The table below lists the formation energy and band gap of 13 crystals that contain oxygen, as calculated with PBE in VASP 6.6.1.

```
crystal                    formation energy (eV/atom)  band gap (eV)
Cd3HgO4 (C2/m)                                −0.7964            0.4
K3PtO2 (P4_2/mnm)                             −0.9742            0.0
ZnCdGe2O4 (Pm)                                −1.0775            0.9
MnCrO3 (R-3)                                  −1.7746            0.0
HfSO (half-Heusler)                           −1.8425            1.3
BaSrMn2O6 (Fm-3m)                             −2.2009            0.0
BeO (rock salt)                               −2.2824            8.2
TiSi3O8 (Pmm2)                                −2.6510            1.7
ZrTaNbO6 (P3m1)                               −2.6707            0.0
Ti3GeO8 (P2/m)                                −2.6823            1.6
CaTaO3 (cubic perovskite)                     −2.7745            0.0
NaCa2Ta3O10 (P4/mmm)                          −2.8363            2.2
Zr3VO8 (Immm)                                 −3.0859            0.0
```

No clear relation between the formation energy and the band gap is seen in this table.